### Calculated band gaps of crystals of space group C2/m

For 10 crystals of space group C2/m, the table lists band gaps as calculated at the LDA level in the unnamed plane-wave code. The mean atomic mass needs no calculation. I derived it from the formula of each crystal.

| crystal | band gap (eV) | mean atomic mass (u) |
|---|---|---|
| NbCl5 | 2.10 | 45.0 |
| Ta2O5 | 3.06 | 63.1 |
| Nb2O5 | 2.05 | 38.0 |
| La3SbO3 | 0.66 | 83.8 |
| NbAs2 | 0.00 | 80.9 |
| Te | 0.00 | 127.6 |
| Ba3Zn2As4 | 0.01 | 93.6 |
| Ga2O3 | 2.52 | 37.5 |
| V2O5 | 1.41 | 26.0 |
| Hf2N2O | 1.87 | 80.2 |

On the whole, the mean atomic mass falls as the band gap rises, though not for every pair. The tendency does not hold for Ta2O5 and V2O5. Although Ta2O5 has the larger band gap, 3.06 eV compared with 1.41 eV, its mean atomic mass of 63.1 u is higher than the 26.0 u of V2O5.

The 6 crystals that contain oxygen have a mean band gap of 1.93 eV, against 0.53 eV for the others. Down the group, the band gap grows steadily: V2O5 1.41 eV, Nb2O5 2.05 eV, Ta2O5 3.06 eV.